Minimum direct gap, effective hole mass and maximum zone-centre phonon frequency without LO shift of crystals that contain lithium

Calculations with PBEsol, run in the unnamed code, supply the minimum direct gap, effective hole mass and maximum zone-centre phonon frequency without LO shift of the 14 crystals that contain lithium in the table.

| crystal | structure | minimum direct gap (eV) | hole mass (mₑ) | max. phonon at Γ, no LO shift (cm⁻¹) |
|---|---|---|---|---|
| Na2LiCuTe2 | P-6m2 | 0.72 | 0.18 | 435.0 |
| LiCu7O4 | C2/m | 0.93 | 0.43 | 749.3 |
| LiIn2AgS4 | I-4 | 1.22 | 0.45 | 361.2 |
| BaLiAgGeSe4 | I-4 | 0.60 | 0.56 | 319.9 |
| NaLiSe2 | P6_3/mmc | 0.48 | 0.66 | 254.2 |
| LiCuO | Cmme | 1.22 | 0.75 | 715.7 |
| Li2YInO4 | I-4m2 | 3.00 | 0.85 | 516.5 |
| NaLiCu2Se2 | Immm | 0.79 | 0.89 | 334.9 |
| LiScO2 | R-3m | 3.84 | 1.13 | 800.0 |
| Li2AuCl3 | P-3m1 | 1.86 | 1.17 | 374.2 |
| Li3PS4 | I-42m | 2.79 | 1.28 | 529.2 |
| LiTaO3 | R-3 | 4.51 | 1.65 | 777.0 |
| LiTaO3 | R-3c | 3.33 | 1.69 | 904.1 |
| Li2CrO4 | Cmcm | 2.47 | 1.93 | 956.7 |

Of all entries, LiTaO3 (R-3) shows the largest minimum direct gap (4.51 eV), while NaLiSe2 shows the smallest (0.48 eV). A larger minimum direct gap usually goes with a higher maximum zone-centre phonon frequency without LO shift, although the trend is not strict. Compare Li2YInO4 with LiCu7O4: the minimum direct gap of Li2YInO4, 3.00 eV, exceeds that of LiCu7O4, 0.93 eV, yet the maximum zone-centre phonon frequency without LO shift of Li2YInO4, 516.5 cm⁻¹, is lower than the 749.3 cm⁻¹ of LiCu7O4. Of the crystals in the table, 3 contain selenium. Their mean minimum direct gap is 0.62 eV, against 2.35 eV for the remainder.